This table covers 9 point defects in crystals that contain tin. The columns give maximum gap near the Fermi level and change in volume per atom, calculated with PBEsol in VASP.

```
crystal    crystal structure                      defect  max. gap near the Fermi level (eV)  change in volume (%)
TiSnPb2O6               P4mm  Sc-doped, cell of 40 atoms                               2.384                 0.430
SnSiO4                  P2_1                     12.5% F                               2.055                11.321
MgCdSn2O6                 R3                    12.5% In                               1.645                 0.179
Ge2SnN4               P2_1/m  Si-doped, cell of 28 atoms                               1.303                -1.444
Si4SnC5                  R3m  Al-doped, cell of 40 atoms                               0.840                 0.656
GeSn3O8                   P2  Sb-doped, cell of 24 atoms                               0.773                 1.876
GeSnO4                Pmn2_1  Sb-doped, cell of 24 atoms                               0.417                 1.799
SnS2                   Fd-3m   P-doped, cell of 24 atoms                               0.317                 0.579
ZnCdSnO4                Imma  Sb-doped, cell of 28 atoms                               0.224                 1.200
```

SnSiO4 with 12.5% F has the largest change in volume per atom in the table, 11.321 %. The smallest change in volume per atom belongs to Si-doped Ge2SnN4, with -1.444 %. In this table, the change in volume per atom does not follow the maximum gap near the Fermi level in any clear way.